Volume per atom and formation energy calculated for crystals that contain boron

PBE+D3(BJ) calculations with VASP 6.6.1 were performed for 12 crystals that contain boron, and the resulting volume per atom and formation energy are given in the table. The mean atomic mass is not a calculated result but follows directly from the chemical formula.

```json
[
  {"crystal": "LiBH8O7 (P-1)", "volume per atom (Å³)": 7.566, "formation energy (eV/atom)": -1.296, "mean atomic mass (u)": 8.1},
  {"crystal": "InB5N6 (P-62m)", "volume per atom (Å³)": 10.051, "formation energy (eV/atom)": -0.717, "mean atomic mass (u)": 21.1},
  {"crystal": "Sc3B5N8 (Imm2)", "volume per atom (Å³)": 9.508, "formation energy (eV/atom)": -0.670, "mean atomic mass (u)": 18.8},
  {"crystal": "AlB7As2N6 (Pm)", "volume per atom (Å³)": 12.235, "formation energy (eV/atom)": -0.576, "mean atomic mass (u)": 21.0},
  {"crystal": "GaB7P2N6 (Cm)", "volume per atom (Å³)": 10.644, "formation energy (eV/atom)": -0.427, "mean atomic mass (u)": 18.2},
  {"crystal": "InB5PN5 (Amm2)", "volume per atom (Å³)": 10.967, "formation energy (eV/atom)": -0.410, "mean atomic mass (u)": 22.5},
  {"crystal": "B7SbN8 (Imm2)", "volume per atom (Å³)": 10.105, "formation energy (eV/atom)": -0.316, "mean atomic mass (u)": 19.3},
  {"crystal": "InBP2 (P-3m1)", "volume per atom (Å³)": 17.544, "formation energy (eV/atom)": -0.001, "mean atomic mass (u)": 46.9},
  {"crystal": "B2SbN3 (P-6m2)", "volume per atom (Å³)": 12.005, "formation energy (eV/atom)": 0.033, "mean atomic mass (u)": 30.9},
  {"crystal": "AlGa3B4As4N4 (P-6m2)", "volume per atom (Å³)": 15.558, "formation energy (eV/atom)": 0.085, "mean atomic mass (u)": 39.7},
  {"crystal": "AlGaBAs3 (P6_3mc)", "volume per atom (Å³)": 17.850, "formation energy (eV/atom)": 0.170, "mean atomic mass (u)": 55.4},
  {"crystal": "InB3As2N6 (P3m1)", "volume per atom (Å³)": 12.194, "formation energy (eV/atom)": 0.200, "mean atomic mass (u)": 31.8}
]
```

Crystals with a higher mean atomic mass tend to show a larger volume per atom as well. This tendency is not followed by InB5N6 and GaB7P2N6. Although the mean atomic mass of InB5N6 is higher (21.1 u against 18.2 u), its volume per atom of 10.051 Å³ is smaller than the 10.644 Å³ of GaB7P2N6.